## Computed lattice parameter a, Drude plasma energy and basal-plane product of resistivity and mean free path for crystals of space group P-4m2

I computed the lattice parameter a, Drude plasma energy and basal-plane product of resistivity and mean free path for 11 crystals of space group P-4m2 with PBEsol, using VASP, and collect the results in the following table.

| crystal | a (Å) | Drude plasma energy (eV) | basal-plane product of resistivity and mean free path (×10⁻¹⁶ Ω m²) |
|---|---|---|---|
| In2Cu2SnSb | 4.5080 | 6.586 | 12.9 |
| In2Au2SnSb | 4.6828 | 6.017 | 13.3 |
| WSiC2 | 3.1342 | 5.727 | 7.0 |
| TaNbC2 | 3.3910 | 5.651 | 9.9 |
| TiTaC2 | 3.3572 | 4.700 | 12.7 |
| TaSiC2 | 3.2062 | 4.683 | 9.4 |
| ZrTaC2 | 3.4641 | 4.584 | 13.5 |
| WSiGe2 | 3.8053 | 3.773 | 11.6 |
| Zr2PdSb3 | 3.9146 | 3.748 | 14.6 |
| Zr2AlSb3 | 3.9087 | 3.661 | 15.9 |
| Zr2CuSb3 | 3.8787 | 3.489 | 15.9 |

In most cases, the crystal with the larger lattice parameter a also has the larger basal-plane product of resistivity and mean free path. One counterexample is In2Au2SnSb compared with Zr2CuSb3. Its lattice parameter a is larger (4.6828 Å versus 3.8787 Å), while its basal-plane product of resistivity and mean free path is smaller (13.3 ×10⁻¹⁶ Ω m² versus 15.9 ×10⁻¹⁶ Ω m²). Of the crystals in the table, 3 contain silicon. Their mean basal-plane product of resistivity and mean free path is 9.3 ×10⁻¹⁶ Ω m², against 13.6 ×10⁻¹⁶ Ω m² for the remaining ones.